# Crystals that contain vanadium, computed volume per atom and density

This table holds calculated volume per atom and density for 8 crystals that contain vanadium. The calculations used PBE as implemented in VASP. The mean atomic mass is not a calculated result. It follows from the formula.

| crystal | structure | volume per atom (Å³) | density (g/cm³) | mean atomic mass (u) |
|---|---|---|---|---|
| Sc2VS4Cl2 | I4/mmm | 28.588 | 2.19 | 37.8 |
| K2TaVO6 | P4mm | 14.932 | 4.52 | 40.6 |
| V8N5 | Cmmm | 10.077 | 6.05 | 36.7 |
| HfTi2V2Si3 | Pm | 14.979 | 6.38 | 57.5 |
| TaVTeSe7 | P1 | 23.395 | 6.48 | 91.2 |
| Ta2VMoP4 | Pm | 15.227 | 8.62 | 79.1 |
| VPd3 | Cu3Au type | 14.795 | 10.39 | 92.6 |
| HfVMn | Imma | 15.111 | 10.42 | 94.8 |

- The largest volume per atom belongs to Sc2VS4Cl2, at 28.588 Å³. The smallest volume per atom belongs to V8N5, at 10.077 Å³.
- In this set, the volume per atom is no guide to the mean atomic mass.
- K2TaVO6 and VPd3 have nearly the same volume per atom (14.932 Å³ and 14.795 Å³) but clearly different mean atomic mass (40.6 u and 92.6 u).

Volumes from PBE tend to be slightly too large, which makes the densities slightly too low.